### Table of outward shift of the neighbours and maximum shift of a host atom for point defects in crystals that contain rhodium

The table below lists outward shift of the neighbours and maximum shift of a host atom for 11 point defects in crystals that contain rhodium. These are calculated values, obtained with SevenNet-l3i5 using SevenNet 0.13.0.

| crystal | crystal structure | defect | mean outward shift of neighbours (Å) | max. shift of a host atom (Å) |
|---|---|---|---|---|
| ZnRh2O4 | spinel | Rh vacancy, cell of 55 atoms | 0.17 | 0.18 |
| RhPb2 | I4/mcm | Pb-on-Rh antisite, cell of 24 atoms | 0.15 | 0.20 |
| NaRhO2 | R-3m | O vacancy, −3% biaxial strain in the (0001) plane, cell of 27 atoms | -0.20 | 0.21 |
| Rh | fcc | Rh vacancy, cell of 26 atoms | -0.02 | 0.02 |
| Al10Ni3Rh2 | P4/mmm | Ni-on-Rh antisite, cell of 30 atoms | -0.02 | 0.04 |
| PtRh | R-3m | Pt vacancy, cell of 31 atoms | -0.03 | 0.06 |
| Cu6RhIr | P-6m2 | Cu vacancy (site 2 of 2), cell of 23 atoms | -0.02 | 0.14 |
| YRh2 | cubic Laves | Y-on-Rh antisite, cell of 24 atoms | 0.01 | 0.15 |
| NdRh2Si2 | I4/mmm | Nd-on-Rh antisite, cell of 25 atoms | 0.32 | 0.32 |
| CaRh2 | cubic Laves | Rh vacancy, cell of 23 atoms | 0.06 | 0.11 |
| LaRhSi3 | I4mm | Rh vacancy, cell of 24 atoms | -0.12 | 0.43 |

I could not see any consistent connection between the outward shifts of the neighbours and the maximum shifts of a host atom in this set. The Rh vacancy in LaRhSi3 has the largest maximum shift of a host atom, at 0.43 Å, while the Rh vacancy in Rh has the smallest, at 0.02 Å.